We calculated the minimum direct gap, electron affinity and ionisation energy of 13 films with (0001) faces with PBEsol in VASP and give the results in the table. Structural relaxation was done first, with PBE, and the calculations here were run on the resulting structures.

```
crystal,crystal structure,film,minimum direct gap (eV),electron affinity (eV),ionisation energy (eV)
Sn3N4(0001),P6_3/m,6.9 Å,0.2,5.624,5.86
K3P(0001),P6_3/mmc,5.1 Å,0.4,1.816,2.10
Rh2O3(0001),R-3c,14.0 Å,0.4,4.594,5.00
Rh2S3(0001),R-3c,7.9 Å,0.5,4.981,5.17
Li3Bi(0001),P6_3/mmc,8.5 Å,0.9,2.177,3.11
SnO2(0001),P3_221,8.5 Å,1.8,5.804,7.55
Ge5S4O6(0001),–,"10 Å, S at the surface",1.9,4.353,5.46
Y2O3(0001),R-3c,7.6 Å,2.9,1.294,4.01
ScAl2N3(0001),P-3m1,12.7 Å,3.0,1.437,4.14
GeO2(0001),P3_221,9.6 Å,3.3,5.056,8.28
SiO2(0001),P3_221,7.4 Å,3.5,4.994,8.47
LaCl3(0001),P6_3/m,8.8 Å,3.7,3.497,7.20
Sc2O3(0001),R-3c,9.6 Å,4.2,3.914,8.06
```

As a tendency, the crystals with the larger electron affinities are also those with the higher ionisation energies, with some exceptions. This does not hold for Sn3N4(0001) against Sc2O3(0001). With 5.624 eV its electron affinity is larger than the 3.914 eV of Sc2O3(0001), but its ionisation energy is lower: 5.86 eV compared with 8.06 eV. Rh2O3(0001) and LaCl3(0001) likewise do not follow the pattern. Rh2O3(0001) has a larger electron affinity than LaCl3(0001) (4.594 eV and 3.497 eV), while its ionisation energy is lower, at 5.00 eV for Rh2O3(0001) and 7.20 eV for LaCl3(0001). Taking only the 7 crystals that contain oxygen, the mean ionisation energy comes to 6.69 eV, against 4.60 eV for the remaining ones. The highest ionisation energy in the set belongs to SiO2(0001) at 8.47 eV, the lowest to K3P(0001) at 2.10 eV.